### Formation energy and band gap for a set of crystals that contain cadmium

This table gives calculated values of formation energy and band gap for 9 crystals that contain cadmium. The calculations were done with r2SCAN in GPAW. Unlike the other columns, the mean atomic mass is simply worked out from the formula of each crystal.

| crystal | mean atomic mass (u) | formation energy (eV/atom) | band gap (eV) |
|---|---|---|---|
| CdHg2Te3 (P3m1) | 149.4 | -0.337 | 0.0 |
| NbCd (Pmma) | 102.7 | 0.177 | 0.0 |
| CdCu2SnSe4 (Aem2) | 84.3 | -0.383 | 0.0 |
| Cd3Hg3Te5Se (P3m1) | 138.0 | -0.404 | 0.2 |
| CdCu2SnO4 (C2/m) | 52.8 | -1.171 | 0.4 |
| Cd3HgS4 (P3m1) | 83.3 | -0.679 | 1.0 |
| MgCdO2 (Pm) | 42.2 | -1.952 | 1.1 |
| Be3CdTe2S2 (Cmm2) | 57.3 | -0.652 | 1.6 |
| CdCl2 (Pbcn) | 61.1 | -1.346 | 3.2 |

In most cases, a crystal whose band gap is larger has a lower formation energy. Compare Be3CdTe2S2 with CdCu2SnO4. Although Be3CdTe2S2 has the larger band gap of the two (1.6 eV and 0.4 eV), its formation energy of -0.652 eV/atom is higher than the -1.171 eV/atom of CdCu2SnO4.